### Results for films with (001) faces: electron affinity and band gap

Calculations with PBEsol in VASP yield the electron affinity and band gap of 8 films with (001) faces, which the table collects. The structures entering these calculations are those obtained earlier by relaxation with PBE.

\begin{tabular}{lrrrr}
\hline
crystal & crystal structure & film & electron affinity (eV) & band gap (eV) \\
\hline
ScAl2InO6(001) & P2\_1/c & 10.3 Å & 5.3 & 1.7 \\
PbS(001) & rock salt & 9.0 Å & 3.6 & 0.9 \\
Na3AsS4(001) & P-42\_1c & 7.2 Å & 4.1 & 2.1 \\
GeTe(001) & Pnma & 8.5 Å & 4.1 & 0.6 \\
YN(001) & rock salt & 12.3 Å & 3.1 & 0.2 \\
SiGe(001) & Pmma & 16.8 Å, H-capped & 3.9 & 0.7 \\
HfO2(001) & P2\_1/c & 7.9 Å & 3.0 & 4.2 \\
SiGeO4(001) & P2\_1/c & 4.7 Å & 4.3 & 4.0 \\
\hline
\end{tabular}

No crystal here exceeds ScAl2InO6(001) in electron affinity, and none falls below HfO2(001). In this table, the band gap and the electron affinity are not related in any clear way.